## Computed density, band gap and lattice parameter a for a set of crystals of space group P-43m

For 6 crystals of space group P-43m, the density, band gap and lattice parameter a were calculated with MS-B86bl using VASP. The results are given in the table below. The values of mean atomic mass were taken from the formulas and were not part of the computed results.

| crystal | mean atomic mass (u) | density (g/cm³) | band gap (eV) | a (Å) |
|---|---|---|---|---|
| VCu3S4 | 46 | 3.90 | 1.2 | 5.3994 |
| HgPb3S4 | 119 | 5.81 | 0.2 | 6.4773 |
| Cu3AsS4 | 49 | 4.41 | 0.0 | 5.2930 |
| Ga4As3N | 65 | 5.42 | 0.0 | 5.4130 |
| Ga4AsN3 | 49 | 5.83 | 0.0 | 4.8305 |
| Hg3PbS4 | 117 | 6.74 | 0.7 | 6.1347 |

A tendency was seen for the lattice parameter a to be larger in crystals with a higher mean atomic mass. An exception was Ga4AsN3, whose mean atomic mass of 49 u exceeded the 46 u of VCu3S4, while its lattice parameter a of 4.8305 Å was smaller than the 5.3994 Å of VCu3S4. Of the crystals in the table, HgPb3S4 had the largest lattice parameter a (6.4773 Å) and Ga4AsN3 the smallest lattice parameter a (4.8305 Å). A mean lattice parameter a of 5.1788 Å was found for the 3 crystals that contain arsenic, against 6.0038 Å for the others.